Listed here are 14 crystals of space group P3m1 with their density, formation energy and mean nearest-neighbour distance. These are calculated values, obtained with SCAN in VASP 6.6.1, not measurements. The mean atomic mass is given from the formula of each crystal. No calculation of the structure enters it.

```
crystal     mean atomic mass (u)  density (g/cm³)  formation energy (eV/atom)  mean nearest-neighbour distance (Å)
Ba2SbI                    130.83            4.115                      -1.569                                3.462
AlGaInSb3                  96.13            5.170                      -0.163                                2.685
NiAuSnSb                  124.03           10.606                      -0.251                                2.627
Hg2TeS                    140.21            7.776                      -0.123                                2.623
La2HSeSF                   68.14            5.765                      -2.606                                2.622
MgSnAs2                    73.21            4.393                      -0.299                                2.582
AlGa2SbAs2                 73.01            4.862                      -0.289                                2.485
AlGaInAs3                  72.72            4.918                      -0.408                                2.477
AlGaInP3                   50.74            3.837                      -0.482                                2.384
TiTaNb2C2                  73.11            8.890                      -0.633                                2.169
Al3AsPN                    33.47            3.176                      -0.640                                2.145
AlIn3N4                    53.43            6.242                      -0.401                                2.048
GaInN2                     53.14            6.568                      -0.282                                1.994
GaAlN2                     31.18            4.758                      -1.165                                1.904
```

The largest mean nearest-neighbour distance in the table belongs to Ba2SbI (3.462 Å). The smallest mean nearest-neighbour distance belongs to GaAlN2 (1.904 Å). The mean nearest-neighbour distance and the mean atomic mass tend to go together here. Where the mean nearest-neighbour distance is larger, the mean atomic mass is mostly higher as well. La2HSeSF and TiTaNb2C2 show an exception. The mean nearest-neighbour distance is larger for La2HSeSF (2.622 Å, against 2.169 Å for TiTaNb2C2), yet the mean atomic mass of La2HSeSF is lower: 68.14 u against 73.11 u. The same departure from the tendency also appears for AlGaInSb3 and Hg2TeS: the mean nearest-neighbour distance of AlGaInSb3 is larger (2.685 Å versus 2.623 Å), but its mean atomic mass is lower, at 96.13 u compared with 140.21 u. The values AlGaInP3 2.384 Å, AlGaInAs3 2.477 Å, AlGaInSb3 2.685 Å show the mean nearest-neighbour distance increasing steadily as one element is replaced by the next heavier member of its group. Although the mean nearest-neighbour distance of Hg2TeS (2.623 Å) is close to that of La2HSeSF (2.622 Å), their mean atomic masses are well apart, at 140.21 u and 68.14 u.